## Values of minimum direct gap and energy above the bulk for sheets that contain lead

Here we look at 8 sheets that contain lead. For each one the table gives minimum direct gap and energy above the bulk, calculated with rev-vdW-DF2 using VASP.

```
crystal	form	minimum direct gap (eV)	energy above the bulk (J/m²)
SnPbTe2	2 layers	0.7	0.46
SnPbNF	single layer	0.9	0.65
GeSnPb2S4	single layer	1.2	0.63
PbSnS2	single layer	1.5	0.48
SnPb3O4	single layer	2.3	0.34
PbIBr	2 layers	2.5	0.19
ZrPbBr6	single layer	2.7	0.16
PbBrF	2 layers	2.7	0.38
```

The 3 crystals that contain bromine have a mean minimum direct gap of 2.6 eV. For the rest, the mean is 1.3 eV. Most crystals with a higher energy above the bulk have a smaller minimum direct gap. This is a tendency, not a strict rule. The tendency does not hold everywhere. Take GeSnPb2S4 and SnPbTe2. The energy above the bulk of GeSnPb2S4 is 0.63 J/m² and that of SnPbTe2 is 0.46 J/m², so GeSnPb2S4 has the higher energy above the bulk. Even so, the minimum direct gap of GeSnPb2S4 is larger than that of SnPbTe2, 1.2 eV compared with 0.7 eV.